Each row gives the shear modulus and Poisson's ratio of one of 12 crystals of three elements, as calculated with PBEsol in VASP.

\begin{tabular}{lrrr}
\hline
crystal & structure & shear modulus (GPa) & Poisson's ratio \\
\hline
Ag2PbS2 & P-3m1 & 21.6 & 0.362 \\
Hg4Te3S & Pmm2 & 13.9 & 0.360 \\
AlInSe3 & R-3 & 25.2 & 0.342 \\
LaEuO3 & P3m1 & 44.4 & 0.340 \\
AlMoC2 & P-6m2 & 91.1 & 0.326 \\
Zr3SnO8 & R-3 & 94.4 & 0.322 \\
CoNi2Cu & Pmm2 & 91.3 & 0.311 \\
Hf3SiN4 & Pm-3m & 121.4 & 0.290 \\
La4Sb3P & Pm-3m & 33.8 & 0.268 \\
GaAl3As4 & R3m & 40.3 & 0.263 \\
ZrVB2 & P4/mmm & 112.6 & 0.253 \\
KTaO2 & P6\_3/mmc & 102.5 & 0.236 \\
\hline
\end{tabular}

The tendency is clear but not strict: a higher shear modulus usually means a lower Poisson's ratio. An exception: Zr3SnO8, with shear modulus 94.4 GPa, has a Poisson's ratio of 0.322, while GaAl3As4, with shear modulus 40.3 GPa, has 0.263. So Zr3SnO8 has the higher shear modulus, but its Poisson's ratio is higher. The highest Poisson's ratio in the table belongs to Ag2PbS2 (0.362), the lowest to KTaO2 (0.236).